Calculations with PBEsol in GPAW 26.7.0 supply the volume per atom and Poisson's ratio of the 9 crystals that contain antimony shown below. The column of mean atomic mass is derived from the chemical formulae rather than from the calculations.

<table>
<tr><th>crystal</th><th>volume per atom (Å³)</th><th>Poisson's ratio</th><th>mean atomic mass (u)</th></tr>
<tr><td>LiPd2Sb (Heusler)</td><td>15.488</td><td>0.379</td><td>85.4</td></tr>
<tr><td>CuPtSb2 (P-3m1)</td><td>19.832</td><td>0.361</td><td>125.5</td></tr>
<tr><td>CrPtSb2 (P-3m1)</td><td>20.076</td><td>0.332</td><td>122.6</td></tr>
<tr><td>LuY3Pt4Sb4 (P-43m)</td><td>22.934</td><td>0.293</td><td>142.4</td></tr>
<tr><td>Ga2InSbAs2 (I-4m2)</td><td>26.517</td><td>0.272</td><td>87.6</td></tr>
<tr><td>K2Mg2SbP (P4mm)</td><td>27.703</td><td>0.229</td><td>46.6</td></tr>
<tr><td>GaSb (zinc blende)</td><td>28.537</td><td>0.249</td><td>95.7</td></tr>
<tr><td>Ga3InSb4 (P-43m)</td><td>29.977</td><td>0.277</td><td>101.4</td></tr>
<tr><td>KHgSb (P6_3/mmc)</td><td>33.698</td><td>0.240</td><td>120.5</td></tr>
</table>

In general, a larger volume per atom is accompanied by a lower Poisson's ratio, though the relation is not strict. An exception is found in Ga3InSb4 and K2Mg2SbP. The volume per atom of Ga3InSb4 is larger (29.977 Å³ against 27.703 Å³), but its Poisson's ratio, at 0.277, is higher than that of K2Mg2SbP, at 0.229. It should be borne in mind that such calculations do not establish whether all these crystals can be made. Some of them are purely hypothetical.